The table lists the density, mean nearest-neighbour distance and formation energy of 13 crystals that contain barium, calculated with MACE-MPA-0 in MACE 0.3.16.

| crystal | structure | density (g/cm³) | mean nearest-neighbour distance (Å) | formation energy (eV/atom) |
|---|---|---|---|---|
| BaCaAl7Ga | P2 | 3.229 | 2.81 | -0.2259 |
| Ba3CaP2O | P4/mmm | 3.627 | 2.72 | -1.3026 |
| BaZrAl2O6 | P2_1/m | 4.271 | 1.89 | -2.9861 |
| BaCaTi2O6 | Pm | 4.831 | 2.03 | -3.2233 |
| BaCa3Pd2O6 | C2 | 5.222 | 2.15 | -2.1415 |
| BaNi2P2 | I4/mmm | 5.635 | 2.47 | -0.7960 |
| BaSrZrSnO6 | P4_2/m | 6.057 | 2.23 | -2.8797 |
| Ba4SrSn5O15 | P4/mmm | 6.739 | 2.25 | -2.3309 |
| Ba2TaBiO6 | Pmm2 | 6.832 | 2.15 | -2.6086 |
| Ba2SrHf2TiO9 | Cmmm | 7.190 | 2.19 | -3.4257 |
| BaSrBi2O6 | Cm | 7.352 | 2.27 | -1.9783 |
| BaHf2PbO6 | P4/mmm | 9.055 | 2.26 | -3.1150 |
| Ba2Au3Bi3O8 | R32 | 9.455 | 2.37 | -1.1350 |

The formation energy does not follow the density in any clear way here.